**Results for crystals with the wurtzite structure: lattice parameter a and shear modulus**

This table records the lattice parameter a and shear modulus obtained for 9 crystals with the wurtzite structure. All values were calculated with PBE+D3 in GPAW.

```
crystal  a (Å)  shear modulus (GPa)
GaAs      4.04                   40
AlAs      4.02                   39
ZnS       3.80                   34
GaSb      4.35                   29
AlSb      4.36                   29
ZnTe      4.30                   23
InSb      4.62                   20
CdSe      4.31                   13
CdTe      4.59                   13
```

Shear modulus and lattice parameter a tended to move in opposite directions: where the shear modulus was higher, the lattice parameter a was mostly smaller. Against this tendency, the lattice parameter a of GaAs (4.04 Å) was larger than that of ZnS (3.80 Å), even though its shear modulus was higher (40 GPa against 34 GPa).